**Computed values: volume per atom and formation energy of crystals of space group Pmm2**

In this example, VASP 6.6.1 and PBE were used to calculate the volume per atom and formation energy for 12 crystals of space group Pmm2, and the results are collected in the table below. Only the mean atomic mass is not calculated here. It is simply derived from the formula of each crystal.

```
crystal    mean atomic mass (u)  volume per atom (Å³)  formation energy (eV/atom)
VCrW2N4                   65.83                   9.4                      −0.478
InNi6Bi                   84.49                  13.6                       0.024
Er4Ni2C5                  76.95                  13.8                      −0.396
Ba2ScNbO6                 50.85                  14.5                      −3.077
BaZr2SnO6                 53.45                  15.1                      −2.871
ZrPd6Mo                  103.21                  15.8                      −0.422
CuAg2Sb                  100.26                  18.5                       0.093
Ag5PdSn2                 110.40                  18.8                      −0.102
AlInAsN                   57.68                  18.8                      −0.241
GaInAsP                   72.61                  25.0                      −0.282
ZnCd3SeS3                 72.22                  25.4                      −0.656
AlIn3Sb4                 107.31                  34.8                      −0.129
```

A quick scan shows that the formation energy ranges from −3.077 eV/atom for Ba2ScNbO6 up to 0.093 eV/atom for CuAg2Sb. As a general pattern, the formation energy tends to be higher where the mean atomic mass is higher. Some crystals may not follow it. Exceptions do occur, such as ZrPd6Mo compared with AlInAsN. With 103.21 u against 57.68 u, ZrPd6Mo has the higher mean atomic mass, but its formation energy (−0.422 eV/atom) is lower than that of AlInAsN (−0.241 eV/atom).